## Computed electron affinity and band gap of single layers

The table lists 8 single layers together with their electron affinity and band gap. All values were calculated with PBE in ABINIT 10.8.3. A different method, PBEsol, was used to relax the structures first.

| crystal | electron affinity (eV) | band gap (eV) |
|---|---|---|
| ZnCdCl4 | 3.577 | 4.2 |
| PbO | 1.978 | 2.7 |
| AlP | 2.992 | 2.4 |
| MnCdCl4 | 4.305 | 2.0 |
| AgBr | 4.461 | 1.8 |
| CuBr | 3.525 | 1.6 |
| ZnSnI6 | 5.152 | 0.9 |
| AuBr | 5.519 | 0.3 |

ZnCdCl4 has the largest band gap in the table, 4.2 eV. At the other end, AuBr has the smallest band gap, 0.3 eV. The band gap and the electron affinity tend to move in opposite directions. A crystal with a larger band gap usually has a smaller electron affinity.

ZnCdCl4 and AlP go against this tendency. ZnCdCl4 has the larger band gap of the two (4.2 eV and 2.4 eV), but its electron affinity of 3.577 eV is larger than that of AlP, which is 2.992 eV. For the band gap, a mean of 1.2 eV holds for the 3 crystals that contain bromine, and a mean of 2.4 eV for the others.